Values of minimum direct gaps for crystals of three elements

We calculated the minimum direct gaps of 10 crystals of three elements with PBEsol, using GPAW, and collected the results in this table. The structures used here come from an earlier relaxation with PBE. The mean atomic mass isn't a calculated result. It follows directly from the formula.

```
crystal	structure	minimum direct gap (eV)	mean atomic mass (u)
Al2GaSb3	P3m1	0.38	81.5
TaVO5	Pm	1.39	44.6
MgZnO2	Cm	1.79	30.4
MgZnO2	Pmmn	1.98	30.4
LiNbO3	Pnma	2.16	29.6
AlGa2N3	P-3m1	2.33	34.7
NaLiSe	half-Heusler	2.39	36.3
ZrTiO4	P2/c	2.78	33.8
Si2GeN4	Pm	3.62	26.4
TiSiO4	P6_3mc	4.00	23.3
```

On the whole, a higher mean atomic mass goes along with a smaller minimum direct gap in this table. NaLiSe and MgZnO2 (Cm) go against the trend. With 36.3 u against 30.4 u, NaLiSe has the higher mean atomic mass, yet its minimum direct gap of 2.39 eV is larger than the 1.79 eV of MgZnO2 (Cm).